Table of minimum direct gap, lattice parameter a and effective electron mass for crystals of space group P-3m1

The table below lists the minimum direct gap, lattice parameter a and effective electron mass of 7 crystals of space group P-3m1, all calculated with rSCAN in GPAW.

| crystal | minimum direct gap (eV) | a (Å) | electron mass (mₑ) |
|---|---|---|---|
| Na2PdC2 | 1.06 | 4.440 | 0.23 |
| Si2Ge | 1.50 | 3.902 | 0.28 |
| GaInCu2O4 | 1.49 | 3.128 | 0.46 |
| ScGaCu2O4 | 1.99 | 3.087 | 0.48 |
| AlInCu2O4 | 1.85 | 3.062 | 0.55 |
| AlGaCu2O4 | 2.52 | 2.911 | 0.55 |
| ScAlCu2O4 | 2.51 | 3.023 | 0.63 |

Crystals with a larger effective electron mass mostly have a smaller lattice parameter a, though not in every case. Compare ScAlCu2O4 and AlGaCu2O4: ScAlCu2O4 has an effective electron mass of 0.63 mₑ and AlGaCu2O4 one of 0.55 mₑ, so ScAlCu2O4 has the larger effective electron mass. Its lattice parameter a is larger, though: 3.023 Å for ScAlCu2O4, 2.911 Å for AlGaCu2O4.